Computed band gap, effective hole mass and density of crystals of space group P6_3/m

The band gap, effective hole mass and density shown here were obtained from r2SCAN calculations in VASP for 6 crystals of space group P6_3/m.

```
crystal     band gap (eV)  hole mass (mₑ)  density (g/cm³)
SiP2O7               7.02             1.9            2.901
Si3N4                4.99             1.0            3.202
Mg2PbS3O12           4.84             2.5            3.916
BiBr3                3.04             0.8            5.095
LaI3                 2.62             0.8            5.250
Si3As3N              0.51             0.3            3.776
```

Of all the crystals in the table, LaI3 had the highest density (5.250 g/cm³), and SiP2O7 had the lowest density (2.901 g/cm³). I found that a larger band gap usually went together with a lower density. This did not hold for BiBr3 and Si3As3N. The band gap of BiBr3 was larger, 3.04 eV against 0.51 eV, yet its density was higher, 5.095 g/cm³ against 3.776 g/cm³. Averaged over the 3 crystals that contain silicon, the density was 3.293 g/cm³. For the other crystals it was 4.754 g/cm³.